Calculated data: band gaps of 6 crystals of space group R3m that contain phosphorus. Method: RPBE. Program: SIESTA. The calculations use structures relaxed beforehand with PBE. Mean atomic mass does not depend on the calculations. The formula fixes it.

| crystal | mean atomic mass (u) | band gap (eV) |
|---|---|---|
| In5As2P2N | 80 | 0.00 |
| Ga2AsP | 61 | 1.00 |
| Ga5SbP4 | 59 | 0.00 |
| Al2In2AsP3 | 56 | 1.49 |
| Ga5AsP4 | 55 | 1.39 |
| GaAlP2 | 40 | 1.71 |

A higher mean atomic mass mostly goes with a smaller band gap in this table. Ga2AsP goes against this: its mean atomic mass is higher than that of Ga5SbP4 (61 u against 59 u), yet its band gap is larger (1.00 eV against 0.00 eV).

Band gaps here are from RPBE, which usually underestimates them.